We look at 9 crystals that contain niobium. Their density and elastic constant C13 were calculated with PBE. The code was the unnamed code.

| crystal | density (g/cm³) | C13 (GPa) |
|---|---|---|
| NbPO5 (P4/nmm) | 3.8 | 40.7 |
| Na3LiNb2Sb2O12 (R3) | 4.9 | 75.8 |
| NbSi2 (P6_222) | 5.6 | 77.9 |
| Sr4TaNbAl2O12 (I4/mmm) | 5.9 | 95.2 |
| Ba3ZrNb2O9 (P-3m1) | 6.4 | 110.8 |
| ScNbInC (P6_3mc) | 6.5 | 53.3 |
| TiNb3C2N2 (P-6m2) | 7.3 | 152.0 |
| NbMoN2 (P-3m1) | 8.6 | 186.7 |
| HfNb3C2N2 (P-6m2) | 9.4 | 142.9 |

As a rule, a higher elastic constant C13 comes with a higher density. The rule is not strict. NbSi2 and ScNbInC are one exception. The elastic constant C13 of NbSi2 is higher (77.9 GPa against 53.3 GPa). But its density is lower (5.6 g/cm³ against 6.5 g/cm³).